**Crystals that contain sulfur: elastic constant C12, elastic constant C13, elastic constant C11 and Poisson's ratio**

The data set contains 16 crystals that contain sulfur. For each, the elastic constant C12, elastic constant C13, elastic constant C11 and Poisson's ratio were calculated with r2SCAN, using GPAW.

```
crystal     structure  C12 (GPa)  C13 (GPa)  C11 (GPa)  Poisson's ratio
PdS          P4_2/mmc         46       99.8      156.7            0.408
HgS            P6_3mc         52       43.1       78.2            0.388
PtS          P4_2/mmc         57      126.7      213.9            0.386
NaGaS2          I-42d         30       33.9       83.0            0.356
Mg3HgSe2S2       P3m1         46       36.7       78.6            0.356
CdHgS2         P4/mmm         57       64.0      119.5            0.347
Zn2Hg2SeS3       P3m1         46       43.9       84.0            0.344
BaAg2S2         P-3m1         36       39.0       90.5            0.339
Cs4SeS           R-3m         10       11.7       21.0            0.336
Zn3HgSeS3        P3m1         50       43.9      101.6            0.326
ZnS          wurtzite         60       45.3      130.3            0.303
K2BaS2          P-3m1         20       20.9       48.7            0.291
LaTlS2           R-3m         28       29.6       81.5            0.281
CsLiS        P6_3/mmc         14       12.7       49.3            0.224
NaLiS        P6_3/mmc         29       19.5       88.5            0.211
KLiS         P6_3/mmc         17       15.3       68.8            0.204
```

The Poisson's ratio ranges from 0.204 for KLiS to 0.408 for PdS. A higher Poisson's ratio goes, for most of the crystals, with a higher elastic constant C13. The tendency does not hold for NaGaS2 and ZnS. Although the Poisson's ratio of NaGaS2 is higher (0.356 compared with 0.303), its elastic constant C13, 33.9 GPa, is lower than that of ZnS, 45.3 GPa. Although their Poisson's ratio is almost equal, 0.388 for HgS and 0.386 for PtS, the elastic constant C13 differs markedly: 43.1 GPa against 126.7 GPa. Separating the 3 crystals that contain lithium from the others gives mean values of the Poisson's ratio of 0.213 and 0.343, respectively.